The table lists volume per atom and density for 8 crystals of space group I4/mmm that contain oxygen, calculated with PET-OMat-S in UPET 0.3.1. Mean atomic masses are derived from the formulas, not from the calculations.

| crystal | volume per atom (Å³) | mean atomic mass (u) | density (g/cm³) |
|---|---|---|---|
| SnO2 | 29.99 | 50.24 | 2.8 |
| Sr2MnO4 | 13.37 | 42.02 | 5.2 |
| Sr3Mn2O7 | 12.66 | 40.39 | 5.3 |
| Sr2CuBr2O2 | 21.40 | 61.51 | 4.8 |
| SiO2 | 17.82 | 20.03 | 1.9 |
| Hf2TiN2O | 11.14 | 74.81 | 11.1 |
| GeO2 | 21.72 | 34.88 | 2.7 |
| VO2 | 24.84 | 27.65 | 1.8 |

The largest volume per atom in the table belongs to SnO2 (29.99 Å³), the smallest to Hf2TiN2O (11.14 Å³). A larger volume per atom mostly goes with a lower density in this table.

Compared with SiO2, SnO2 has a larger volume per atom (29.99 Å³ against 17.82 Å³) but a higher density (2.8 g/cm³ against 1.9 g/cm³), contrary to the tendency. SnO2 has the larger volume per atom, yet it is the denser of the two. The reason is its heavier atoms: the mean atomic mass is 50.24 u for SnO2 against 20.03 u for SiO2, and density is mean atomic mass divided by volume per atom. The volume per atom increases steadily through the series SiO2 17.82 Å³, GeO2 21.72 Å³, SnO2 29.99 Å³, in which one element is replaced by the next heavier member of its group.